The work function and density of states near the Fermi level shown for these 10 films with (11-20) faces are calculated values, obtained with RPBE in VASP 6.6.1. The structures themselves come from an earlier relaxation with PBEsol.

```json
[
  {"crystal": "ZnCoAsBr(11-20)", "crystal structure": "R3m", "film": "5.3 Å", "work function (eV)": 4.62, "DOS within 0.2 eV of the Fermi level (states/eV per atom)": 0.78},
  {"crystal": "MoP(11-20)", "crystal structure": "WC type", "film": "9.6 Å", "work function (eV)": 4.43, "DOS within 0.2 eV of the Fermi level (states/eV per atom)": 0.88},
  {"crystal": "RhRu(11-20)", "crystal structure": "WC type", "film": "5.4 Å", "work function (eV)": 4.41, "DOS within 0.2 eV of the Fermi level (states/eV per atom)": 1.83},
  {"crystal": "CdSnAs2(11-20)", "crystal structure": "R-3m", "film": "6.0 Å", "work function (eV)": 3.99, "DOS within 0.2 eV of the Fermi level (states/eV per atom)": 0.74},
  {"crystal": "LiIr(11-20)", "crystal structure": "WC type", "film": "5.3 Å", "work function (eV)": 3.80, "DOS within 0.2 eV of the Fermi level (states/eV per atom)": 0.74},
  {"crystal": "TiTaC2(11-20)", "crystal structure": "R-3m", "film": "9.3 Å", "work function (eV)": 3.82, "DOS within 0.2 eV of the Fermi level (states/eV per atom)": 0.38},
  {"crystal": "Ta2AsP(11-20)", "crystal structure": "–", "film": "10 Å, As at the surface", "work function (eV)": 4.06, "DOS within 0.2 eV of the Fermi level (states/eV per atom)": 0.54},
  {"crystal": "GaInTe2(11-20)", "crystal structure": "R-3m", "film": "8.5 Å", "work function (eV)": 4.45, "DOS within 0.2 eV of the Fermi level (states/eV per atom)": 0.37},
  {"crystal": "CoCu(11-20)", "crystal structure": "WC type", "film": "8.6 Å", "work function (eV)": 4.31, "DOS within 0.2 eV of the Fermi level (states/eV per atom)": 1.00},
  {"crystal": "ScHfSi(11-20)", "crystal structure": "P6_3/mmc", "film": "9.3 Å", "work function (eV)": 3.05, "DOS within 0.2 eV of the Fermi level (states/eV per atom)": 1.15}
]
```

Set against each other, the work functions and densities of states near the Fermi level of these crystals scatter without a clear pattern. Similar work functions, 4.43 eV for MoP(11-20) and 4.41 eV for RhRu(11-20), go here with clearly different densities of states near the Fermi level, 0.88 states/eV per atom and 1.83 states/eV per atom.